For 8 crystals that contain scandium, the table gives the densities of states near the Fermi level. These are calculated values, obtained with optB86b-vdW in VASP. Before these calculations, the structures were relaxed with a different method, PBE. We include the mean atomic mass for reference. It comes from the chemical formula, not from the calculations.

\begin{tabular}{lrr}
\hline
crystal & DOS within 0.2 eV of the Fermi level (states/eV per atom) & mean atomic mass (u) \\
\hline
KScNb2O6 (P4/mmm) & 0.51 & 37 \\
RbScRu2O6 (P4/mmm) & 0.60 & 43 \\
Sc2AlGa (Cmmm) & 0.59 & 47 \\
ScCu (CsCl type) & 0.70 & 54 \\
ScAlAs2 (R-3m) & 0.19 & 55 \\
ScTaS2 (P-3m1) & 0.31 & 73 \\
ScRu (CsCl type) & 0.95 & 73 \\
ScNbTe2 (P-3m1) & 0.49 & 98 \\
\hline
\end{tabular}

For these crystals, the density of states near the Fermi level does not rise or fall in any regular way with the mean atomic mass. A similar mean atomic mass does not guarantee a similar density of states near the Fermi level. ScCu has 54 u and ScAlAs2 has 55 u, but their densities of states near the Fermi level are 0.70 states/eV per atom and 0.19 states/eV per atom. Of all the crystals in the table, ScRu has the highest density of states near the Fermi level, 0.95 states/eV per atom, and ScAlAs2 the lowest, 0.19 states/eV per atom.